Calculated density and mean nearest-neighbour distance of crystals of space group P6_3/mmc

We calculated the density and mean nearest-neighbour distance of 16 crystals of space group P6_3/mmc at the rev-vdW-DF2 level with CP2K. The values are listed in the table below. The mean atomic mass requires no calculation, being determined by the composition of each crystal.

```
crystal  mean atomic mass (u)  density (g/cm³)  mean nearest-neighbour distance (Å)
LiO                     11.47             2.32                                1.810
BN                      12.41             2.29                                1.450
Si                      28.09             2.30                                2.359
GaCuO2                  41.32             6.03                                1.914
BAs                     42.87             3.85                                1.960
InCuO2                  52.59             6.12                                1.947
SrCuP                   60.71             4.83                                2.655
WO2                     71.95            10.44                                2.039
Ge                      72.63             4.98                                2.501
CsO                     74.45             4.85                                2.328
KCuTe                   76.75             4.41                                2.929
BaCuP                   77.28             5.41                                2.745
TiSn                    83.29             5.06                                2.746
MoSe2                   84.63             6.72                                2.549
WN                      98.92            16.24                                2.167
Au                     196.97            18.62                                2.903
```

The density ranges from 2.29 g/cm³ for BN to 18.62 g/cm³ for Au. As a rule, though not in every case, the density is higher for crystals whose mean atomic mass is higher. KCuTe and GaCuO2 provide a counterexample. The mean atomic mass of KCuTe is higher (76.75 u against 41.32 u), but the density of KCuTe is lower (4.41 g/cm³ against 6.03 g/cm³). KCuTe has heavier atoms than GaCuO2 but is nonetheless less dense. The explanation lies in the volume per atom, 28.923 Å³ against 11.384 Å³, as density is obtained by dividing the mean atomic mass by this volume.